## Calculated Debye temperature and bulk modulus for crystals that contain hafnium

The table below lists Debye temperature and bulk modulus for 11 crystals that contain hafnium, calculated with MACE-MPA-0+D3(BJ) in MACE.

| crystal | structure | elastic Debye temperature (K) | bulk modulus (GPa) |
|---|---|---|---|
| YScHf2O7 | C2 | 285.5 | 99.4 |
| Zr3Hf3S2N6O | Cm | 405.3 | 168.1 |
| BaZrHfSnO6 | Fmm2 | 407.3 | 145.9 |
| Zr3Hf3Ge2O16 | C2 | 423.3 | 213.1 |
| Sc2HfSiO7 | Cm | 428.2 | 121.0 |
| BaSrHf2O6 | Cmcm | 465.2 | 160.8 |
| HfGeO4 | P2_12_12 | 470.4 | 188.7 |
| Ba3Hf2SnO9 | P-3m1 | 471.1 | 155.2 |
| HfO2 | Pca2_1 | 484.2 | 221.7 |
| HfSi2SnO8 | P2 | 533.4 | 192.1 |
| HfSi2SnO8 | I-4m2 | 592.0 | 215.3 |

The highest Debye temperature in the table belongs to HfSi2SnO8 (I-4m2) (592.0 K), the lowest to YScHf2O7 (285.5 K). There is a tendency for bulk modulus and Debye temperature to go up together, with some exceptions.

The tendency does not hold for Zr3Hf3Ge2O16 and Ba3Hf2SnO9. Although Zr3Hf3Ge2O16 has the higher bulk modulus, 213.1 GPa compared with 155.2 GPa, its Debye temperature of 423.3 K is lower than the 471.1 K of Ba3Hf2SnO9. With bulk moduli of 213.1 GPa and 215.3 GPa, Zr3Hf3Ge2O16 and HfSi2SnO8 (I-4m2) are close in bulk modulus, yet the Debye temperature is 423.3 K for Zr3Hf3Ge2O16 and 592.0 K for HfSi2SnO8 (I-4m2). The mean Debye temperature is 517.9 K for the 3 crystals that contain silicon and 426.5 K for the rest.